## Table of crystals of space group I-4m2 that contain tellurium with density and volume per atom

The following table holds calculated density and volume per atom for 12 crystals of space group I-4m2 that contain tellurium. CP2K was used with PBEsol for all of them.

\begin{tabular}{lrr}
\hline
crystal & density (g/cm³) & volume per atom (Å³) \\
\hline
GeSb2Te4 & 6.1 & 31.91 \\
MgZn2Te3 & 4.9 & 30.19 \\
InGeBiTe4 & 6.6 & 32.46 \\
PbBi2Te4 & 7.4 & 36.51 \\
Hg3Te2Se & 7.8 & 33.32 \\
GeBi2Te4 & 7.1 & 33.64 \\
PbSb2Te4 & 6.5 & 34.88 \\
InGeSbTe4 & 6.2 & 31.11 \\
Zn5TeSe4 & 5.3 & 23.92 \\
Ga2PbTe4 & 6.6 & 30.77 \\
Sc2GeTe4 & 5.6 & 28.52 \\
GeBiSbTe4 & 6.6 & 32.92 \\
\hline
\end{tabular}

Crystals with a larger volume per atom mostly have a higher density as well. Compare GeSb2Te4 with Ga2PbTe4. GeSb2Te4 has a volume per atom of 31.91 Å³, Ga2PbTe4 one of 30.77 Å³. Still, GeSb2Te4 has a lower density, with 6.1 g/cm³ against 6.6 g/cm³. Density depends only on the mean atomic mass and the volume per atom. It is their quotient. With u and Å³ as units, multiplying by 1.6605 yields g/cm³. Group the crystals by whether they contain bismuth. There are 4 that do, with a mean volume per atom of 33.88 Å³. The others have a mean volume per atom of 30.58 Å³.